# Calculated outward shift of the neighbours, maximum shift of a host atom and defect formation energy for point defects in crystals that contain boron

Below are calculated values of the outward shift of the neighbours, maximum shift of a host atom and defect formation energy for 6 point defects in crystals that contain boron. The method throughout was LDA, run in GPAW.

| crystal | crystal structure | defect | mean outward shift of neighbours (Å) | max. shift of a host atom (Å) | defect formation energy (eV) |
|---|---|---|---|---|---|
| GaB5As6 | Pmm2 | B vacancy (site 3 of 3), cell of 23 atoms | 0.0 | 0.07 | 2.02 |
| AlBAs2 | R3m | As vacancy (next to 1 Al and 3 B), cell of 27 atoms | 0.1 | 0.64 | 3.84 |
| GaBSbAs | R3m | As vacancy, cell of 27 atoms | 0.2 | 0.54 | 2.52 |
| WMoB4 | R3m | W-on-Mo antisite, cell of 24 atoms | 0.0 | 0.00 | 0.27 |
| GaCu2BSe4 | I-4 | Ga vacancy, cell of 31 atoms | −0.2 | 0.17 | 2.19 |
| GaBAsP | R3m | B-on-As antisite, −1.2% biaxial strain in the (0001) plane, cell of 28 atoms | −0.3 | 0.41 | 2.54 |

Taken across the table, the crystals with the larger maximum shift of a host atom mostly show the higher defect formation energy too. The As vacancy in GaBSbAs goes against this: its maximum shift of a host atom is larger than that of the B-on-As antisite in GaBAsP (0.54 Å against 0.41 Å), yet its defect formation energy is lower (2.52 eV against 2.54 eV). For maximum shift of a host atom, the extremes are the As vacancy in AlBAs2 at 0.64 Å and the W-on-Mo antisite in WMoB4 at 0.00 Å, the former being the largest and the latter the smallest in the set. Defect energies are given for neutral defects, with atoms exchanged with the pure elements.